## Table of electronic permittivity, effective hole mass, formation energy and density for crystals that contain phosphorus

The table lists 6 crystals that contain phosphorus together with their electronic permittivity, effective hole mass, formation energy and density, calculated with r2SCAN+D3(BJ)-ATM in the unnamed code. Calculations of this kind do not establish whether all of these crystals can be made. Some of them exist only on paper.

```
crystal	structure	electronic relative permittivity	hole mass (mₑ)	formation energy (eV/atom)	density (g/cm³)
AlGa2As2P	P3m1	9.6	0.21	-0.519	4.424
MgCdSn2P4	I-4	9.2	0.27	-0.292	4.142
Zn2SiGeP4	I-4	10.0	0.29	-0.343	3.845
MgCdSi2P4	I-4	8.6	0.37	-0.407	3.161
Al3AsP2	P3m1	7.6	0.34	-0.684	2.859
Mg2SiGeP4	I-4	8.1	0.36	-0.462	2.675
```

With respect to the electronic permittivity, the extremes are Zn2SiGeP4 at 10.0 and Al3AsP2 at 7.6. A higher density goes, as a rule, with a higher electronic permittivity. Of AlGa2As2P and Zn2SiGeP4, it is AlGa2As2P that has the higher density (4.424 g/cm³, against 3.845 g/cm³ for Zn2SiGeP4). Its electronic permittivity, however, is lower: 9.6 against 10.0.